Table of net spin moments per atom for a set of crystals that contain tin

For 10 crystals that contain tin, the net spin moments per atom have been calculated with rSCAN, using VASP. The results are collected in the table below. The geometries were not relaxed in the present calculations. They had been relaxed earlier with PBEsol. The mean atomic mass is given by the composition and is therefore independent of the calculations reported here.

| crystal | net moment per atom (μB) | mean atomic mass (u) |
|---|---|---|
| FeCu2SnS4 (Fmm2) | 0.0 | 53.7 |
| RuSnPb2O6 (P4/mmm) | 0.2 | 73.0 |
| MnAl2ReSn2 (P-4m2) | 0.5 | 88.8 |
| ZrCo2Sn (Heusler) | 0.5 | 82.0 |
| Co3Cu3Sn2 (Pmm2) | 0.5 | 75.6 |
| Co3Cu2AgSn2 (Pmm2) | 0.6 | 81.1 |
| KGdSn2O6 (P4/mmm) | 0.7 | 53.0 |
| VSiSnC (P3m1) | 0.8 | 52.4 |
| Mn6SiSnC2 (P4/mmm) | 1.4 | 50.0 |
| GdPtSn2 (P4/mmm) | 1.8 | 147.4 |

Among all entries, the net spin moment per atom is largest for GdPtSn2, with 1.8 μB, and smallest for FeCu2SnS4, with 0.0 μB. For these crystals, mean atomic mass and net spin moment per atom appear to vary independently of each other. The 3 crystals that contain copper have a mean net spin moment per atom of 0.4 μB, compared with 0.8 μB for the others. It remains outside the scope of such calculations to show whether all these crystals can be made, and some are known only on paper.